This table holds calculated density, mean nearest-neighbour distance and Young's modulus for 11 crystals that contain caesium. The calculations used PBEsol and were run in VASP.

| crystal | structure | density (g/cm³) | mean nearest-neighbour distance (Å) | Young's modulus (GPa) |
|---|---|---|---|---|
| CsNbO3 | cubic perovskite | 6.601 | 2.22 | 292 |
| CsCd4P3 | P4/mmm | 5.557 | 2.77 | 46 |
| CsSnAs | P6_3mc | 5.174 | 2.99 | 40 |
| CsRbCd2Br6 | Fm-3m | 4.676 | 2.96 | 34 |
| Cs2Cd2I3Br3 | R-3m | 4.984 | 3.07 | 30 |
| Cs2NiO2 | I4/mmm | 4.665 | 2.22 | 27 |
| Cs2YAgCl6 | Fm-3m | 3.799 | 2.84 | 27 |
| CsSrBr3 | cubic perovskite | 3.716 | 3.20 | 23 |
| CsRb3Cl4 | Pm-3m | 2.996 | 3.33 | 20 |
| CsSrBr2Cl | Pm | 3.500 | 3.04 | 18 |
| CsPbI3 | P4/mbm | 5.076 | 3.31 | 17 |

Of the crystals in the table, CsNbO3 has the highest Young's modulus, at 292 GPa, and CsPbI3 has the lowest Young's modulus, at 17 GPa. Crystals with a higher Young's modulus mostly have a higher density as well. The tendency does not hold for Cs2YAgCl6 and CsPbI3. With 27 GPa against 17 GPa, Cs2YAgCl6 has the higher Young's modulus, but its density, 3.799 g/cm³, is lower than that of CsPbI3, 5.076 g/cm³.